### Computed band gap and effective electron mass of single layers

The table summarizes the band gap and effective electron mass computed for 10 single layers, using the GLLB-SC method as implemented in GPAW. The geometries used here were obtained from an earlier relaxation with r2SCAN.

| crystal | band gap (eV) | electron mass (mₑ) |
|---|---|---|
| HfPtSe3S | 1.03 | 0.4 |
| GeBiSbSe4 | 1.20 | 0.1 |
| Pt4Te4Se3S | 1.30 | 1.9 |
| PtTeSe | 1.32 | 0.9 |
| SnBiSbS4 | 1.33 | 0.2 |
| BaSb2Te4 | 1.49 | 0.1 |
| ScGeBiSe4 | 1.79 | 0.3 |
| In2TeSe | 2.08 | 0.2 |
| W2SeS3 | 2.31 | 0.3 |
| Sb2AsPO8 | 5.76 | 0.9 |

Within this table, the band gap shows no systematic dependence on the effective electron mass. The largest band gap is found for Sb2AsPO8 (5.76 eV), the smallest for HfPtSe3S (1.03 eV).